We calculated the density and band gap of 17 crystals that contain gallium using r2SCAN as implemented in the unnamed plane-wave code, and the results are collected in the following table. The mean atomic mass is not a calculated result but follows directly from the chemical formula.

```
crystal       structure  density (g/cm³)  band gap (eV)  mean atomic mass (u)
Al4GaP7N12         P3m1            3.552          0.000                    23
AlGa4N5           I-4m2            5.584          2.584                    38
Al3GaAsP3            Cm            3.142          1.847                    40
Al3Ga3AsP5           Cm            3.459          1.846                    43
Cs2LiGaF6         P-3m1            4.466          7.473                    46
Ga4AsN3           P-43m            5.943          0.000                    49
Sc2AlGa3           R-3m            5.212          0.000                    54
AlGaCu2Se2S2         C2            4.622          1.339                    56
AlGaSbN            P3m1            5.064          0.000                    58
LaGa2Ag3O6         C2/m            6.920          1.396                    58
Ba2TaGaO6        P4/mmm            7.775          1.615                    62
GaInAsN             R3m            5.992          0.000                    68
GaInCu2Se4          I-4            5.622          0.313                    78
ZnGaAuSe3            Cm            6.580          0.000                    95
GaCuTe2           I-42d            5.901          0.724                    97
Ga4Bi2AsP            Cm            6.285          0.000                   100
Ta2GaMo         Heusler           13.254          0.000                   132
```

The density and the mean atomic mass tend to increase together, so that crystals whose density is higher mostly show a higher mean atomic mass. This trend does not hold for every pair, however. Of LaGa2Ag3O6 and GaCuTe2, LaGa2Ag3O6 has the higher density (6.920 g/cm³ against 5.901 g/cm³), yet its mean atomic mass (58 u) is lower than that of GaCuTe2 (97 u).

Despite heavier atoms, GaCuTe2 is less dense than LaGa2Ag3O6. The reason is its larger volume per atom, 27.3 Å³ compared with 14.0 Å³ for LaGa2Ag3O6. For the 7 crystals that contain aluminium, the mean density amounts to 4.376 g/cm³, whereas the other crystals have a mean of 6.874 g/cm³. With densities of 5.943 g/cm³ and 5.901 g/cm³, Ga4AsN3 and GaCuTe2 are nearly alike in this respect, whereas their mean atomic masses, 49 u and 97 u, are clearly not.